**Crystals of space group R-3m that contain tellurium: formation energy and volume per atom**

For 8 crystals of space group R-3m that contain tellurium, formation energy and volume per atom were calculated with UPET at the PET-OMAD-S level, and the results are collected below. Only the mean atomic mass does not come from the calculations, since it follows directly from the formula.

| crystal | formation energy (eV/atom) | volume per atom (Å³) | mean atomic mass (u) |
|---|---|---|---|
| Cd2TeSe | −0.351 | 24.611 | 107.85 |
| MgZnTe2 | −0.468 | 24.294 | 86.22 |
| Zn2TeSe | −0.279 | 20.445 | 84.33 |
| GeSb2Te4 | −0.026 | 28.780 | 118.08 |
| Bi2Te3 | −0.017 | 32.260 | 160.15 |
| Ca2TeSe | −1.840 | 28.097 | 71.68 |
| GaCuTe2 | −0.097 | 21.801 | 97.12 |
| ZnCdTe2 | −0.210 | 24.742 | 108.25 |

The highest formation energy in the table belongs to Bi2Te3, at −0.017 eV/atom, and the lowest to Ca2TeSe, at −1.840 eV/atom. Looking across the table, formation energy and mean atomic mass tend to rise together, although the trend is not strict. For Zn2TeSe and Cd2TeSe, things go the other way: Zn2TeSe leads in formation energy with −0.279 eV/atom against −0.351 eV/atom, but its mean atomic mass is lower, at 84.33 u compared with 107.85 u. Taking the 3 crystals that contain selenium separately, their mean formation energy is −0.823 eV/atom, and that of the others −0.164 eV/atom.